Computed Poisson's ratio and bulk modulus of crystals of three elements

For 13 crystals of three elements, the Poisson's ratio and bulk modulus were calculated with SevenNet-0, using SevenNet, and are given in the following table.

| crystal | structure | Poisson's ratio | bulk modulus (GPa) |
|---|---|---|---|
| Pd4Se5S3 | R3 | 0.46 | 78 |
| In7Au4Sb | R3m | 0.44 | 47 |
| NbSiC2 | Cm | 0.42 | 200 |
| AlCoAu | P3m1 | 0.38 | 161 |
| Fe2NiCu2 | Immm | 0.37 | 156 |
| CdAl2O4 | Cmcm | 0.35 | 182 |
| Sn2SeS | R-3m | 0.33 | 51 |
| MnPbSe2 | I4_1/amd | 0.33 | 67 |
| Ti4CrN5 | Immm | 0.33 | 278 |
| Zr3HfO8 | P2 | 0.32 | 152 |
| Sc2TeO2 | I4/mmm | 0.32 | 74 |
| NdSiO | R-3m | 0.30 | 74 |
| Al5BAs6 | Pmm2 | 0.29 | 71 |

A relation between the Poisson's ratio and the bulk modulus is not apparent from these data.